Let's start with the table. It has 9 crystals of space group Imma, and the mean nearest-neighbour distance, bulk modulus and Young's modulus for each come from calculations with SevenNet-0 in SevenNet 0.13.0.

```
crystal   mean nearest-neighbour distance (Å)  bulk modulus (GPa)  Young's modulus (GPa)
LiCuAg                                   2.66                68.0                  58.53
AlInCdO4                                 2.03               143.7                 136.66
ScAlO3                                   1.93               209.7                 229.05
MgAl2O4                                  1.86               188.7                 275.47
HfVW                                     2.78               183.0                  81.01
SrPtRu                                   2.83               133.5                 111.48
HfNiMo                                   2.70               176.0                 110.13
LaAlO3                                   2.03               176.0                 227.84
YAlO3                                    1.98               182.0                 224.20
```

If you sort by Young's modulus, the mean nearest-neighbour distance mostly goes down, so a higher Young's modulus tends to come with a smaller mean nearest-neighbour distance. Against the trend, SrPtRu has a higher Young's modulus than LiCuAg, 111.48 GPa against 58.53 GPa, and a mean nearest-neighbour distance that is larger, 2.83 Å against 2.66 Å. Among these crystals, SrPtRu has the largest mean nearest-neighbour distance, 2.83 Å, while MgAl2O4 has the smallest, 1.86 Å. Take ScAlO3 1.93 Å, YAlO3 1.98 Å, LaAlO3 2.03 Å. Only one element changes, down the group, and the mean nearest-neighbour distance climbs step by step.